# Calculated effective electron mass and minimum direct gap of crystals of four elements

These are calculated values, not measured ones: effective electron mass and minimum direct gap for 13 crystals of four elements, computed with PBE+D3(BJ) using VASP 6.6.1. The crystal structures were relaxed with PBE beforehand, and these calculations use those geometries. The mean atomic mass column needs no calculation, since it is fixed by the formula.

```
crystal      structure  mean atomic mass (u)  electron mass (mₑ)  minimum direct gap (eV)
Al2Ga2InAs5         Cm                 68.28               0.039                     0.48
CsRbSn2Br6      P4/mmm                 93.52               0.141                     0.65
CsRbGe2Br6      P4/mmm                 84.31               0.139                     0.73
Zn3TeSeS            Cm                 72.46               0.104                     0.97
NaBiSeS         Pmn2_1                 85.75               0.317                     0.98
Al5Sb2As2P          Cm                 55.92               0.364                     1.16
Na4GeCS6            Cm                 30.75               1.402                     1.40
MgZnIn4O8        F-43m                 48.35               0.203                     1.52
CsRbPb2Br6      P4/mmm                111.22               0.229                     1.78
K4GeCS6          P-62m                 36.12               1.144                     1.95
RbLuSO             R3m                 77.12               0.366                     2.15
Cs2GaAgCl6       P-3m1                 65.61               0.731                     2.34
LaLuAl2O6        I-42m                 46.38               0.737                     3.87
```

There is a tendency for the effective electron mass to be larger where the minimum direct gap is larger. Compare RbLuSO with Na4GeCS6: at 2.15 eV against 1.40 eV, the minimum direct gap of RbLuSO is larger, while its effective electron mass of 0.366 mₑ is smaller than the 1.402 mₑ of Na4GeCS6. The mean effective electron mass is 0.895 mₑ among the 3 crystals that contain germanium and 0.323 mₑ among the others. The effective electron mass rises steadily down the group in CsRbGe2Br6 0.139 mₑ, CsRbSn2Br6 0.141 mₑ, CsRbPb2Br6 0.229 mₑ.